### Calculated minimum optical phonon frequency and transverse speed of sound for crystals of space group Cm

Below, minimum optical phonon frequency and transverse speed of sound for 9 crystals of space group Cm. All of it was calculated in SevenNet 0.13.0 at the SevenNet-l3i5 level.

| crystal | min. optical phonon at Γ (cm⁻¹) | transverse speed of sound (km/s) |
|---|---|---|
| ZnSiO3 | 63 | 2.70 |
| Bi2TeC | 56 | 1.58 |
| Zr2Si2SO7 | 85 | 3.57 |
| CoNiPd2 | 94 | 2.40 |
| Al5NiCu | 106 | 2.89 |
| HfSi5Ge6 | 53 | 2.26 |
| TaNb2P2C | 106 | 3.41 |
| TiW3Si5 | 81 | 2.70 |
| CsRbGa6 | 27 | 1.38 |

As the minimum optical phonon frequency goes up, the transverse speed of sound mostly goes up with it. Compare Al5NiCu and Zr2Si2SO7. The minimum optical phonon frequency of Al5NiCu is higher (106 cm⁻¹ against 85 cm⁻¹), but its transverse speed of sound is lower (2.89 km/s against 3.57 km/s).